## The formation energy, mean nearest-neighbour distance, minimum optical phonon frequency and shear modulus of crystals of space group C2 that contain nitrogen

Here I collect 12 crystals of space group C2 that contain nitrogen together with their formation energy, mean nearest-neighbour distance, minimum optical phonon frequency and shear modulus. All values come from my own PET-OMAD-S calculations in UPET.

\begin{tabular}{lrrrr}
\hline
crystal & formation energy (eV/atom) & mean nearest-neighbour distance (Å) & min. optical phonon at Γ (cm⁻¹) & shear modulus (GPa) \\
\hline
ZrHf3Ta2N6 & -1.7196 & 2.204 & 116 & 146.10 \\
Sc6AlGaN8 & -1.7139 & 2.166 & 136 & 141.06 \\
YSc4AlN6 & -1.8304 & 2.190 & 135 & 138.86 \\
YSc6GaN8 & -1.7750 & 2.207 & 83 & 134.06 \\
YScN2 & -1.9340 & 2.273 & 149 & 132.41 \\
Ta2Nb2AsN3 & -0.7760 & 2.254 & 122 & 132.05 \\
Si3Ge3N8 & -0.6618 & 1.764 & 177 & 119.02 \\
ScInN2 & -0.9205 & 2.241 & 132 & 105.01 \\
Si2GeSn3N8 & -0.2885 & 1.811 & 80 & 67.04 \\
Ge3Sn3N8 & 0.0526 & 1.888 & 75 & 50.04 \\
Cu2IN & 0.2999 & 2.027 & 30 & 12.19 \\
Cu2NCl & 0.2762 & 2.023 & 94 & 10.74 \\
\hline
\end{tabular}

Where the shear modulus is higher, the formation energy is mostly lower. Compare ZrHf3Ta2N6 and YScN2. The shear modulus is 146.10 GPa for ZrHf3Ta2N6 and 132.41 GPa for YScN2, the formation energy −1.7196 eV/atom and −1.9340 eV/atom. Here the crystal with the higher shear modulus has the higher formation energy, contrary to the trend. I would single out YScN2 and Ta2Nb2AsN3: close in shear modulus (132.41 GPa, 132.05 GPa), clearly apart in formation energy (−1.9340 eV/atom, −0.7760 eV/atom). Among the 5 crystals that contain scandium, the shear modulus averages 130.28 GPa. Among the others it averages 76.74 GPa. The shear modulus ranges from 10.74 GPa for Cu2NCl up to 146.10 GPa for ZrHf3Ta2N6.